The minimum direct gap and electron affinity of films with (010) faces that contain oxygen

Using GPAW with LDA, the minimum direct gap and electron affinity were calculated for each of 6 films with (010) faces that contain oxygen, and the table records the results. Before these calculations, the crystal structures had been relaxed with PBEsol.

```
crystal          crystal structure                    film  minimum direct gap (eV)  electron affinity (eV)
ZrHfO4(010)                 P2_1/m                   7.1 Å                     3.40                    2.95
K3Se2Cl3O7(010)                  –  8 Å, Se at the surface                     2.33                    3.65
HfO2(010)                 P2_12_12                   7.7 Å                     2.14                    2.07
Ge2N2O(010)                 Cmc2_1                   8.7 Å                     1.82                    4.92
ZnCdO2(010)                 Pmc2_1                   6.0 Å                     1.06                    5.43
GeSnO4(010)                   Cmmm                   9.8 Å                     0.93                    6.60
```

Of all entries, ZrHfO4(010) had the largest minimum direct gap (3.40 eV) and GeSnO4(010) the smallest minimum direct gap (0.93 eV). Crystals with a larger minimum direct gap mostly had a smaller electron affinity, though the tendency was not strict. One exception was ZrHfO4(010). Its minimum direct gap of 3.40 eV was larger than the 2.14 eV of HfO2(010), but its electron affinity of 2.95 eV was larger than the 2.07 eV of HfO2(010).